The table below lists the defect formation energy, maximum shift of a host atom and outward shift of the neighbours of 8 point defects in crystals that contain aluminium, calculated with PET-OMat-S in UPET 0.3.1.

<table>
<tr><th>crystal</th><th>crystal structure</th><th>defect</th><th>defect formation energy (eV)</th><th>max. shift of a host atom (Å)</th><th>mean outward shift of neighbours (Å)</th></tr>
<tr><td>GaAlN2</td><td>P3m1</td><td>Al-on-Ga antisite (site 2 of 3), cell of 48 atoms</td><td>-1.9</td><td>0.06</td><td>-0.1</td></tr>
<tr><td>YAlSi</td><td>Cmcm</td><td>Si vacancy, cell of 35 atoms</td><td>1.4</td><td>0.06</td><td>0.0</td></tr>
<tr><td>ZnAl2Se4</td><td>I-4</td><td>Zn-on-Al antisite (site 2 of 2), cell of 35 atoms</td><td>1.3</td><td>0.06</td><td>0.1</td></tr>
<tr><td>Al3As2P</td><td>P3m1</td><td>P-on-As antisite (site 1 of 2), cell of 54 atoms</td><td>-0.3</td><td>0.06</td><td>-0.1</td></tr>
<tr><td>Sc2AlIn2N5</td><td>R3m</td><td>Al-on-Sc antisite (site 2 of 2), cell of 40 atoms</td><td>2.0</td><td>0.08</td><td>-0.1</td></tr>
<tr><td>Al4CdP4Se</td><td>R3m</td><td>P-on-Al antisite (site 1 of 4), cell of 40 atoms</td><td>2.7</td><td>0.11</td><td>0.0</td></tr>
<tr><td>Al6GaAs7</td><td>R3m</td><td>As vacancy (site 6 of 7), cell of 41 atoms</td><td>3.7</td><td>0.24</td><td>-0.2</td></tr>
<tr><td>Al3Sb2As</td><td>Imm2</td><td>Sb vacancy, −1% biaxial strain in the (001) plane, cell of 29 atoms</td><td>3.0</td><td>0.66</td><td>-0.2</td></tr>
</table>

The maximum shift of a host atom and the defect formation energy move largely in step, and a higher defect formation energy is found mostly among the crystals whose maximum shift of a host atom is larger. Among the crystals that break the pattern are the Sb vacancy in Al3Sb2As and the As vacancy in Al6GaAs7, where a larger maximum shift of a host atom for the Sb vacancy in Al3Sb2As (0.66 Å against 0.24 Å) goes with a lower defect formation energy (3.0 eV against 3.7 eV). At 3.7 eV, the defect formation energy of the As vacancy in Al6GaAs7 is the highest listed, whereas that of the Al-on-Ga antisite in GaAlN2, at -1.9 eV, is the lowest. These are neutral defects, and each energy refers to exchanging atoms with the pure elements.